### Crystals that contain zirconium: minimum direct gap and mean nearest-neighbour distance

For 7 crystals that contain zirconium, the table gives the minimum direct gap and mean nearest-neighbour distance as calculated with PBEsol in GPAW 26.7.0.

```
crystal             minimum direct gap (eV)  mean nearest-neighbour distance (Å)
ZrSi2O6 (C2)                           5.43                                1.668
ZrSiO4 (I4_1/amd)                      4.93                                1.720
ZrAl2PbO6 (I-42m)                      2.83                                1.997
ZrTiCd2O6 (R3)                         2.41                                2.027
ZrHf3O8 (P2/m)                         3.77                                2.087
BaCaZr2O6 (Imm2)                       3.71                                2.163
Ba2Zr6BCl17 (I4/m)                     1.12                                2.527
```

Crystals with a larger mean nearest-neighbour distance mostly have a smaller minimum direct gap. ZrHf3O8 goes against this: its mean nearest-neighbour distance is larger than that of ZrAl2PbO6 (2.087 Å against 1.997 Å), yet its minimum direct gap is larger (3.77 eV against 2.83 eV). The largest minimum direct gap belongs to ZrSi2O6 at 5.43 eV, the smallest minimum direct gap to Ba2Zr6BCl17 at 1.12 eV.